This table holds calculated values, not measured ones: the mean nearest-neighbour distance and surface energy of 13 films with (11-20) faces that contain antimony, obtained with PET-OMat-S+D3(BJ) in UPET 0.3.1.

```
crystal	crystal structure	film	mean nearest-neighbour distance (Å)	surface energy (J/m²)
InBSbP(11-20)	P3m1	5.8 Å	2.15	0.76
Al2SbAs(11-20)	R3m	4.2 Å	2.48	0.68
Ga3SbAs2(11-20)	P3m1	6.3 Å	2.50	0.73
GaInSbAs(11-20)	R3m	8.6 Å	2.56	0.65
AlGa2Sb3(11-20)	P3m1	4.4 Å	2.63	0.61
GaAlSb2(11-20)	R3m	4.4 Å	2.63	0.62
GaSb(11-20)	wurtzite	6.5 Å	2.66	0.63
In4SbAs3(11-20)	P3m1	8.9 Å	2.66	0.54
Al2Ga3Sb5(11-20)	R3m	6.5 Å	2.67	0.71
In2SbAs(11-20)	P3m1	4.4 Å	2.67	0.48
Al2Ga2InSb5(11-20)	R3m	6.6 Å	2.69	0.66
GaInSb2(11-20)	P3m1	9.1 Å	2.71	0.52
InSb(11-20)	wurtzite	6.9 Å	2.84	0.50
```

I find the highest surface energy for InBSbP(11-20), 0.76 J/m², and the lowest for In2SbAs(11-20), 0.48 J/m². Crystals with a higher surface energy mostly have a smaller mean nearest-neighbour distance. The tendency does not hold for Al2Ga3Sb5(11-20) and AlGa2Sb3(11-20). The surface energy of Al2Ga3Sb5(11-20) is 0.71 J/m² and that of AlGa2Sb3(11-20) is 0.61 J/m², but the mean nearest-neighbour distance of Al2Ga3Sb5(11-20), 2.67 Å, is larger than the 2.63 Å of AlGa2Sb3(11-20).